Below are the electron affinity and ionisation energy of 13 sheets that contain selenium. We calculated them with HSE06@PBE, using GPAW. The geometries come from an earlier relaxation with PBE+D3(BJ).

| crystal | form | electron affinity (eV) | ionisation energy (eV) |
|---|---|---|---|
| ZnSe | 4 layers | 3.630 | 6.28 |
| WSe2 | turned 180°, Se over a hollow | 3.300 | 5.15 |
| InBiSe3 | single layer | 4.904 | 5.96 |
| MoSe2 | single layer | 3.359 | 5.38 |
| W2Se3S | 2 layers | 3.613 | 5.42 |
| ZnCd3Se4 | 5 layers | 4.597 | 6.26 |
| Bi2Sb2Te5Se | single layer | 4.189 | 5.29 |
| Bi2TeSe2 | 2 layers | 4.580 | 5.74 |
| PtSe2 | parallel, Se over Pt | 4.363 | 5.39 |
| GaInSeS | 3 layers | 4.468 | 6.04 |
| SnSe2 | turned 180°, Se over Se | 5.173 | 6.38 |
| Ga2TeSe | 4 layers | 3.757 | 5.05 |
| WMoSe4 | 2 layers | 3.489 | 5.17 |

SnSe2 has the highest ionisation energy in the table, at 6.38 eV. Ga2TeSe has the lowest ionisation energy, at 5.05 eV. On the whole, a crystal with a higher ionisation energy also has a larger electron affinity. This is a tendency, not a law.

ZnSe is an exception. Its ionisation energy is higher than that of Bi2TeSe2 (6.28 eV against 5.74 eV). Yet its electron affinity is smaller: 3.630 eV against 4.580 eV. 3 crystals in the table contain tungsten. Their mean ionisation energy is 5.25 eV. The rest average 5.78 eV.